A comparison of volume per atom, minimum direct gap and effective electron mass for crystals that contain strontium

For this report, the volume per atom, minimum direct gap and effective electron mass of 7 crystals that contain strontium were calculated with PBE using GPAW 26.7.0, and the results are collected in the following table.

| crystal | structure | volume per atom (Å³) | minimum direct gap (eV) | electron mass (mₑ) |
|---|---|---|---|---|
| SrTiAl2O6 | R32 | 10.46 | 2.0 | 1.4 |
| SrLi2PbH6 | P4/mmm | 10.99 | 2.4 | 0.3 |
| SrSc2HfO6 | P4/mmm | 12.79 | 1.7 | 0.7 |
| BaSrTi2O6 | Pm | 12.88 | 2.6 | 0.8 |
| SrZrO3 | Amm2 | 14.51 | 3.7 | 0.7 |
| BaSrF4 | R-3m | 18.65 | 6.6 | 0.5 |
| CsSrBr3 | P1 | 43.77 | 4.4 | 0.4 |

The minimum direct gap and the volume per atom appear to be linked, since a larger minimum direct gap generally comes with a larger volume per atom in this set. Not all crystals fit this pattern, as the case of SrTiAl2O6 and SrSc2HfO6 shows: the minimum direct gap of SrTiAl2O6 is larger (2.0 eV against 1.7 eV), while its volume per atom is smaller (10.46 Å³ against 12.79 Å³).